Below are the distance to the site's neighbours and change in volume per atom of 11 point defects in crystals that contain zinc. All values come from PBE calculations run in the unnamed code.

| crystal | crystal structure | defect | mean distance to neighbours (Å) | change in volume (%) |
|---|---|---|---|---|
| LaZn | CsCl type | Zr-doped, cell of 32 atoms | 3.005 | −2.20 |
| Na6ZnSn2 | C2/m | 12.5% Sb | 2.626 | −0.45 |
| Zn5Cd2O7 | R3m | 4.76% N | 1.968 | −0.17 |
| MgZnO2 | P3m1 | Al-doped, cell of 36 atoms | 1.815 | 0.06 |
| Zn2CdTe3 | P3m1 | Au-doped, cell of 24 atoms | 2.745 | 0.19 |
| BaCa3Zn2N4 | Amm2 | C-doped, cell of 30 atoms | 1.875 | 0.31 |
| Zn3CdO4 | Pm | Sn-doped, −1.5% biaxial strain in the (001) plane, cell of 32 atoms | 2.107 | 1.09 |
| NbVZnCdO7 | P1 | Bi-doped, cell of 44 atoms | 2.365 | 1.17 |
| MgZn5O6 | Cm | In-doped, cell of 36 atoms | 2.109 | 2.42 |
| Zn2SeS | P-4m2 | Cl-doped, cell of 32 atoms | 2.647 | 2.79 |
| Mg2Zn3O5 | Imm2 | In-doped, cell of 30 atoms | 2.124 | 2.94 |

In this set, the change in volume per atom does not follow the distance to the site's neighbours in any clear way. The largest and smallest values of distance to the site's neighbours are found for Zr-doped LaZn (3.005 Å) and Al-doped MgZnO2 (1.815 Å) respectively. Na6ZnSn2 with 12.5% Sb and Cl-doped Zn2SeS have nearly the same distance to the site's neighbours (2.626 Å and 2.647 Å) but clearly different change in volume per atom (−0.45 % and 2.79 %).